Table of formation energy and volume per atom for crystals of space group I-4m2

Here are 8 crystals of space group I-4m2. For each one we give the formation energy and volume per atom, calculated with MACE-MPA-0 in MACE 0.3.16.

```
crystal,formation energy (eV/atom),volume per atom (Å³)
HfSi2GeO8,-2.644,10.3
HfSi2PbO8,-2.597,11.6
NbAl2Ni,-0.302,14.9
ThGaSi,-0.646,21.3
HfSi2SnO8,-2.790,11.0
YSc2Ga4InN8,-0.747,13.8
Zr2SiGeO8,-2.966,11.8
Ga2BSbAs2,0.020,21.6
```

- In most cases a larger volume per atom goes with a higher formation energy.
- The tendency does not always hold. For Zr2SiGeO8 the volume per atom is 11.8 Å³, for HfSi2GeO8 it is 10.3 Å³. The formation energy of Zr2SiGeO8 is -2.966 eV/atom, which is lower than the -2.644 eV/atom of HfSi2GeO8.
- Going down a group gives the series HfSi2GeO8 10.3 Å³, HfSi2SnO8 11.0 Å³, HfSi2PbO8 11.6 Å³. The volume per atom rises from each member to the next.

One caution: whether all of these crystals can actually be made is not something these calculations show. Some exist only on paper.